Calculations with PBE, carried out in GPAW, provide the mean nearest-neighbour distance and work function of the 17 films with (111) faces listed below.

| crystal | crystal structure | film | mean nearest-neighbour distance (Å) | work function (eV) |
|---|---|---|---|---|
| AgSn2(111) | fluorite | 3.9 Å | 2.903 | 4.18 |
| Be2B(111) | antifluorite | 7.9 Å | 1.931 | 4.09 |
| Ga2Au(111) | antifluorite | 14.3 Å | 2.678 | 4.20 |
| Li3Zn4Pd(111) | – | 14 Å, Pd at the surface | 2.531 | 4.58 |
| Zr9AlTl2(111) | – | 8 Å, Tl at the surface | 3.006 | 4.08 |
| NiCu2(111) | fluorite | 9.5 Å | 2.350 | 5.07 |
| Au(111) | fcc | 16.8 Å | 2.952 | 5.10 |
| Fe3Si(111) | Cu3Au type | 6.2 Å | 2.505 | 4.81 |
| Nb(111) | bcc | 10.5 Å | 2.735 | 3.82 |
| Ag(111) | – | 7 Å, Ag at the surface | 2.912 | 4.50 |
| NbZn3(111) | Cu3Au type | 6.8 Å | 2.714 | 4.09 |
| Ti(111) | fcc | 9.5 Å | 2.769 | 4.51 |
| PtSn2(111) | fluorite | 7.6 Å | 2.805 | 4.24 |
| Al(111) | fcc | 4.7 Å | 2.858 | 4.18 |
| K(111) | bcc | 21.4 Å | 4.468 | 2.20 |
| Rh(111) | fcc | 6.5 Å | 2.668 | 5.03 |
| CeB6(111) | Pm-3m | 4.8 Å | 1.801 | 3.92 |

At 5.10 eV, the work function of Au(111) is the largest in this set. That of K(111), at 2.20 eV, is the smallest. The values of mean nearest-neighbour distance do not follow those of work function in any recognizable pattern here. Despite closely similar values of work function (4.09 eV for Be2B(111), 4.08 eV for Zr9AlTl2(111)), the mean nearest-neighbour distance is 1.931 Å for Be2B(111) and 3.006 Å for Zr9AlTl2(111).